**Survey of bulk modulus, band gap and elastic constant C11 across crystals that contain tellurium**

The 15 crystals that contain tellurium considered here were each calculated with WC, using SIESTA, and their bulk modulus, band gap and elastic constant C11 are collected in the table.

```json
[
  {"crystal": "HfRuTe (half-Heusler)", "bulk modulus (GPa)": 151.93, "band gap (eV)": 0.27, "C11 (GPa)": 241.6},
  {"crystal": "ZnTe (rock salt)", "bulk modulus (GPa)": 75.76, "band gap (eV)": 0.00, "C11 (GPa)": 144.8},
  {"crystal": "GeTe (R3m)", "bulk modulus (GPa)": 54.52, "band gap (eV)": 0.49, "C11 (GPa)": 116.0},
  {"crystal": "Zn3TeS2 (I-4m2)", "bulk modulus (GPa)": 65.34, "band gap (eV)": 1.17, "C11 (GPa)": 109.2},
  {"crystal": "LuTeF (R-3m)", "bulk modulus (GPa)": 65.66, "band gap (eV)": 0.21, "C11 (GPa)": 107.3},
  {"crystal": "Zn2TeSe (P3m1)", "bulk modulus (GPa)": 63.48, "band gap (eV)": 0.71, "C11 (GPa)": 96.0},
  {"crystal": "Zn2TeS (P3m1)", "bulk modulus (GPa)": 62.73, "band gap (eV)": 0.40, "C11 (GPa)": 94.1},
  {"crystal": "Sn3Te2S (P-3m1)", "bulk modulus (GPa)": 52.56, "band gap (eV)": 0.00, "C11 (GPa)": 93.2},
  {"crystal": "ZnSiTe3 (R3c)", "bulk modulus (GPa)": 62.06, "band gap (eV)": 0.00, "C11 (GPa)": 87.6},
  {"crystal": "Hg3TeS2 (I-4m2)", "bulk modulus (GPa)": 58.03, "band gap (eV)": 0.00, "C11 (GPa)": 85.2},
  {"crystal": "Hg2TeSe (R3m)", "bulk modulus (GPa)": 50.86, "band gap (eV)": 0.00, "C11 (GPa)": 73.7},
  {"crystal": "AlAgTe2 (I-42d)", "bulk modulus (GPa)": 53.02, "band gap (eV)": 1.20, "C11 (GPa)": 68.8},
  {"crystal": "PtTeS (F-43m)", "bulk modulus (GPa)": 48.70, "band gap (eV)": 0.57, "C11 (GPa)": 68.6},
  {"crystal": "Mg2TeSe (R3m)", "bulk modulus (GPa)": 41.36, "band gap (eV)": 1.74, "C11 (GPa)": 63.0},
  {"crystal": "In2HgTe4 (I-42m)", "bulk modulus (GPa)": 32.77, "band gap (eV)": 0.32, "C11 (GPa)": 45.0}
]
```

- HfRuTe shows the highest elastic constant C11 in the set, 241.6 GPa, while the lowest elastic constant C11, 45.0 GPa, is found for In2HgTe4.
- In the majority of cases, the crystals of higher elastic constant C11 are also those of higher bulk modulus.
- GeTe and Zn2TeSe go against this tendency. GeTe has the higher elastic constant C11 of the two (116.0 GPa against 96.0 GPa). Yet its bulk modulus is lower: 54.52 GPa against 63.48 GPa.